This table holds calculated Fermi velocity and volume per atom for 12 crystals that contain ruthenium. The calculations used PBEsol and were run in Quantum ESPRESSO.

| crystal | structure | mean Fermi velocity (×10⁵ m/s) | volume per atom (Å³) |
|---|---|---|---|
| NiRuGe2 | P4/mmm | 4.30 | 12.98 |
| PtRu3 | P-6m2 | 5.09 | 13.74 |
| V2MnRu | P4/mmm | 3.02 | 12.24 |
| CrAlRu2 | Heusler | 1.86 | 12.86 |
| NiRu2 | CdI2 type | 3.69 | 12.56 |
| HgRu2Si | P4/mmm | 3.15 | 14.42 |
| Ru2N | R-3m | 4.63 | 10.78 |
| IrRu3 | R-3m | 6.31 | 13.52 |
| RuMoSi | half-Heusler | 3.65 | 15.86 |
| YVRu2 | P4/mmm | 2.72 | 15.90 |
| Ga2RhRu | P4/mmm | 6.04 | 13.33 |
| Ga2CoRu | P4/mmm | 3.63 | 12.43 |

For YVRu2 the volume per atom is 15.90 Å³, the largest value here. For Ru2N it is 10.78 Å³, the smallest value. We find no clear trend of the Fermi velocity with the volume per atom in this set. The volume per atom is 12.98 Å³ for NiRuGe2 and 12.86 Å³ for CrAlRu2, almost equal. The Fermi velocity, however, is 4.30 ×10⁵ m/s and 1.86 ×10⁵ m/s.